Calculated lattice parameter a, bulk modulus and band gap for crystals with the half-Heusler structure

For 9 crystals with the half-Heusler structure we calculated the lattice parameter a, bulk modulus and band gap with r2SCAN, using VASP, and the results are collected in the following table.

| crystal | a (Å) | bulk modulus (GPa) | band gap (eV) |
|---|---|---|---|
| CoPtSi | 5.467 | 221.20 | 0.000 |
| NbFeP | 5.527 | 224.13 | 0.721 |
| NbCoSi | 5.595 | 206.88 | 1.077 |
| LuNiP | 5.833 | 127.81 | 0.631 |
| TaFeSb | 5.916 | 189.81 | 1.081 |
| HfPtGe | 6.129 | 167.25 | 1.308 |
| LuNiSb | 6.233 | 105.85 | 0.288 |
| GdNiBi | 6.496 | 83.00 | 0.176 |
| LaPtSb | 6.836 | 92.83 | 0.311 |

Of the crystals in the table, NbFeP has the highest bulk modulus, at 224.13 GPa, and GdNiBi has the lowest bulk modulus, at 83.00 GPa. As a rule of thumb for this table, the bulk modulus is lower in crystals whose lattice parameter a is larger. The tendency does not hold everywhere. Compare NbFeP and CoPtSi: the lattice parameter a is 5.527 Å for NbFeP and 5.467 Å for CoPtSi, while the bulk modulus is 224.13 GPa for NbFeP and 221.20 GPa for CoPtSi, so the bulk modulus of NbFeP is higher. The mean bulk modulus is 105.55 GPa for the 3 crystals that contain nickel and 183.68 GPa for those that do not.